# Calculated bulk modulus and shear modulus of crystals that contain germanium

The table below lists the bulk modulus and shear modulus of 15 crystals that contain germanium. All values were calculated with SevenNet-l3i5 in SevenNet.

```
crystal            bulk modulus (GPa)  shear modulus (GPa)
Ge13Sn (Cm)                     57.20                24.09
ZrGeO4 (Pmn2_1)                199.10                93.24
Ru4Si3Ge (Pm)                  205.32                70.27
Fe2SiGe3 (I4mm)                138.24                42.37
SiGeSn2O8 (Pmmm)               210.37               111.28
Hf3Co3Si2Ge (P-6)              176.90                59.41
Na4SiGeS6 (Cm)                  25.43                 9.90
NbWMo2Si4Ge4 (P1)              195.91                94.97
Mg3ZnGe4O12 (C2)               109.54                59.39
ZrHfGe2O8 (I-4)                212.00                83.80
Co2Pd2Si3Ge (Pm)               159.06                39.80
GeSn (wurtzite)                 55.81                16.59
WMoSi2Ge2 (P4mm)               211.73                92.39
MnFeGe2 (P2_1)                 153.73                50.72
Zn4CdGeO6 (Cm)                  99.97                22.50
```

On the whole, the shear modulus increased with the bulk modulus, so that crystals with a higher bulk modulus mostly had a higher shear modulus. An exception to this tendency was ZrHfGe2O8: its bulk modulus was higher than that of NbWMo2Si4Ge4 (212.00 GPa against 195.91 GPa), yet its shear modulus was lower (83.80 GPa against 94.97 GPa).